The table covers 11 hydrogen interstitials. For each one it lists the maximum gap near the Fermi level and maximum shift of a host atom, as calculated in VASP with r2SCAN+D3(BJ).

| crystal | crystal structure | defect | max. gap near the Fermi level (eV) | max. shift of a host atom (Å) |
|---|---|---|---|---|
| SnS2 | CdI2 type | H interstitial, cell of 28 atoms | 1.6 | 0.19 |
| W2Mo2Se3S5 | P3m1 | H interstitial, cell of 37 atoms | 0.4 | 0.06 |
| HgO | P3_121 | H interstitial, cell of 25 atoms | 0.9 | 0.25 |
| BiTeI | P3m1 | H interstitial, cell of 28 atoms | 0.8 | 0.20 |
| HfSe2 | CdI2 type | H interstitial, cell of 28 atoms | 0.8 | 0.22 |
| WMoSe4 | P-3m1 | H interstitial, cell of 37 atoms | 0.7 | 0.05 |
| WS2 | P6_3/mmc | H interstitial, cell of 25 atoms | 0.6 | 0.09 |
| WMo3TeS7 | P3m1 | H interstitial, cell of 37 atoms | 0.4 | 0.06 |
| Sn3Se5S | P31m | H interstitial, cell of 28 atoms | 1.0 | 0.23 |
| SnSe2 | CdI2 type | H interstitial, cell of 28 atoms | 0.8 | 0.26 |
| W2SeS3 | P3m1 | H interstitial, cell of 25 atoms | 0.7 | 0.10 |

As a rule, the crystals with a larger maximum gap near the Fermi level also have a larger maximum shift of a host atom, though the rule is not strict. A counterexample is the H interstitial in SnS2, which has a larger maximum gap near the Fermi level than the H interstitial in SnSe2 (1.6 eV against 0.8 eV) and still a maximum shift of a host atom that is smaller (0.19 Å against 0.26 Å).